**Computed work function and density of states near the Fermi level of selected films with (10-10) faces**

Table contents: work function and density of states near the Fermi level of 17 films with (10-10) faces, from LDA calculations performed with SIESTA. Geometries were taken from a preceding PBE relaxation.

```
crystal          crystal structure                    film  work function (eV)  DOS within 0.2 eV of the Fermi level (states/eV per atom)
CuPt(10-10)                   R-3m                   3.9 Å               5.551                                                      0.820
GaSe(10-10)              NiAs type                  13.1 Å               5.099                                                      0.348
NiCu2Ag(10-10)               P-3m1                   9.2 Å               5.035                                                      0.646
PdTe2(10-10)             CdI2 type                   7.1 Å               5.028                                                      0.263
CrSb(10-10)              NiAs type                  10.4 Å               4.953                                                      0.497
FeNi(10-10)                   R-3m                   4.4 Å               4.670                                                      1.206
Ta2NbN3(10-10)               P-62c                  13.6 Å               4.547                                                      0.391
SrCu4As2(10-10)               R-3m                   4.9 Å               4.032                                                      0.576
TiNbC2(10-10)                 R-3m                   5.4 Å               3.988                                                      0.623
ZrHfC2(10-10)                 R-3m                   5.7 Å               3.918                                                      0.641
ZrAlNi(10-10)                P-62m                  11.9 Å               3.492                                                      0.717
Mg5Au(10-10)                   R32                   7.7 Å               3.251                                                      0.487
NbN(10-10)               NiAs type                   5.2 Å               3.230                                                      0.762
Nb2C(10-10)                      –  8 Å, Nb at the surface               3.175                                                      0.850
YMgTl(10-10)                 P-62m                  13.1 Å               3.152                                                      0.653
ZrNb2N3(10-10)                   –  8 Å, Zr at the surface               3.034                                                      0.429
YAgPb(10-10)                 P-62m                  19.6 Å               2.984                                                      0.259
```

No clear relation between work function and density of states near the Fermi level is apparent in this set.